# Table of longitudinal speed of sound and mean nearest-neighbour distance for crystals of space group Pm-3m

For 16 crystals of space group Pm-3m, we calculated the longitudinal speed of sound and mean nearest-neighbour distance with PBE in Quantum ESPRESSO 7.5, and the results are collected below.

```json
[
  {"crystal": "Ti3CdC", "longitudinal speed of sound (km/s)": 6.91, "mean nearest-neighbour distance (Å)": 2.30},
  {"crystal": "ZrHf3N4", "longitudinal speed of sound (km/s)": 6.26, "mean nearest-neighbour distance (Å)": 2.28},
  {"crystal": "Sc3ZrN4", "longitudinal speed of sound (km/s)": 9.31, "mean nearest-neighbour distance (Å)": 2.26},
  {"crystal": "Na4Br3F", "longitudinal speed of sound (km/s)": 3.62, "mean nearest-neighbour distance (Å)": 2.92},
  {"crystal": "HfTa3C4", "longitudinal speed of sound (km/s)": 6.57, "mean nearest-neighbour distance (Å)": 2.26},
  {"crystal": "Li4BrCl3", "longitudinal speed of sound (km/s)": 4.75, "mean nearest-neighbour distance (Å)": 2.63},
  {"crystal": "ZrRu3C", "longitudinal speed of sound (km/s)": 6.93, "mean nearest-neighbour distance (Å)": 2.21},
  {"crystal": "Ge", "longitudinal speed of sound (km/s)": 4.07, "mean nearest-neighbour distance (Å)": 2.71},
  {"crystal": "Na4H3Cl", "longitudinal speed of sound (km/s)": 5.43, "mean nearest-neighbour distance (Å)": 2.61},
  {"crystal": "La3InC", "longitudinal speed of sound (km/s)": 4.09, "mean nearest-neighbour distance (Å)": 2.84},
  {"crystal": "Sn3PbTe4", "longitudinal speed of sound (km/s)": 3.38, "mean nearest-neighbour distance (Å)": 3.22},
  {"crystal": "Na4HCl3", "longitudinal speed of sound (km/s)": 4.73, "mean nearest-neighbour distance (Å)": 2.80},
  {"crystal": "As", "longitudinal speed of sound (km/s)": 4.62, "mean nearest-neighbour distance (Å)": 2.73},
  {"crystal": "Hf3NbC4", "longitudinal speed of sound (km/s)": 6.71, "mean nearest-neighbour distance (Å)": 2.30},
  {"crystal": "Ti4CN3", "longitudinal speed of sound (km/s)": 10.21, "mean nearest-neighbour distance (Å)": 2.13},
  {"crystal": "Ni3PbC", "longitudinal speed of sound (km/s)": 4.48, "mean nearest-neighbour distance (Å)": 2.14}
]
```

Crystals with a higher longitudinal speed of sound mostly show a smaller mean nearest-neighbour distance, with some exceptions. One exception is Ti3CdC against Ni3PbC: Ti3CdC has the higher longitudinal speed of sound (6.91 km/s against 4.48 km/s), yet its mean nearest-neighbour distance is larger, at 2.30 Å compared with 2.14 Å.